**Table of defect formation energy, outward shift of the neighbours and maximum shift of a host atom for point defects in crystals that contain selenium**

The table lists the defect formation energy, outward shift of the neighbours and maximum shift of a host atom of 9 point defects in crystals that contain selenium, calculated with rev-vdW-DF2 in VASP.

| crystal | crystal structure | defect | defect formation energy (eV) | mean outward shift of neighbours (Å) | max. shift of a host atom (Å) |
|---|---|---|---|---|---|
| Mo4TeSe4S3 | P3m1 | Mo-on-S antisite (site 1 of 3), cell of 36 atoms | 5.0 | −0.23 | 0.32 |
| Mo4Te2SeS5 | P3m1 | Mo-on-Te antisite (site 1 of 2), cell of 36 atoms | 3.0 | −0.16 | 0.36 |
| PtSn2Se2S4 | P-3m1 | Pt vacancy, cell of 35 atoms | 3.7 | −0.13 | 0.79 |
| W2Se3S | P3m1 | W-on-Se antisite (site 1 of 3), cell of 24 atoms | 5.8 | −0.10 | 0.10 |
| PtSe2 | CdI2 type | Pt-on-Se antisite, +2.4% biaxial strain in the (0001) plane, cell of 27 atoms | 2.2 | −0.04 | 0.16 |
| BiSb3Te3Se3 | R3m | Sb vacancy (site 2 of 3), cell of 29 atoms | 2.2 | −0.04 | 0.16 |
| Mo2TeSeS2 | P3m1 | Se vacancy, cell of 23 atoms | 3.0 | −0.03 | 0.04 |
| TaMoTeSe3 | P3m1 | Te-on-Se antisite (site 3 of 3), cell of 24 atoms | 0.5 | 0.05 | 0.09 |
| GeSb2Se4 | R3m | Se-on-Ge antisite, cell of 28 atoms | 1.2 | 0.23 | 0.26 |

The W-on-Se antisite in W2Se3S has the highest defect formation energy in the table (5.8 eV), and the Te-on-Se antisite in TaMoTeSe3 has the lowest (0.5 eV). Where the defect formation energy is higher, the outward shift of the neighbours is mostly smaller. The W-on-Se antisite in W2Se3S runs against this: its defect formation energy is higher than that of the Mo-on-Te antisite in Mo4Te2SeS5 (5.8 eV against 3.0 eV), but its outward shift of the neighbours is larger (−0.10 Å against −0.16 Å). The 5 crystals that contain sulfur have a mean defect formation energy of 4.1 eV, the others one of 1.5 eV.